# Calculated lattice parameter a and band gap for crystals of space group P-43m

The table lists lattice parameter a and band gap for 13 crystals of space group P-43m, calculated at the TM level with VASP. Mean atomic masses are taken from the formulas, not from the calculations.

```
crystal    a (Å)  mean atomic mass (u)  band gap (eV)
TaCu3Se4  5.5438                 85.93           0.42
ZnPb3Te4  6.9235                149.67           0.00
Ca4H7F    5.3944                 15.53           1.15
Mg3CdTe4  6.4425                 86.97           2.19
Mg3CdS4   5.6879                 39.20           2.90
Zn3HgTe4  6.1814                113.39           0.98
Cu3AsSe4  5.5222                 72.68           0.00
ZnHg3Te4  6.4078                147.19           0.00
Sn7C      6.1513                105.37           0.00
Si4GeC3   4.6407                 27.63           0.00
Cu3PSe4   5.4455                 67.19           0.00
Ca4H3F5   5.4311                 21.53           4.80
MgCd3S4   5.8027                 61.22           1.77
```

The lattice parameter a tends to follow the mean atomic mass: a higher mean atomic mass usually comes with a larger lattice parameter a. The tendency does not hold for TaCu3Se4 and MgCd3S4. With a higher mean atomic mass (85.93 u against 61.22 u), TaCu3Se4 still has a smaller lattice parameter a (5.5438 Å against 5.8027 Å). Averaged over the 4 crystals that contain tellurium, the lattice parameter a is 6.4888 Å, compared with 5.5133 Å for the rest.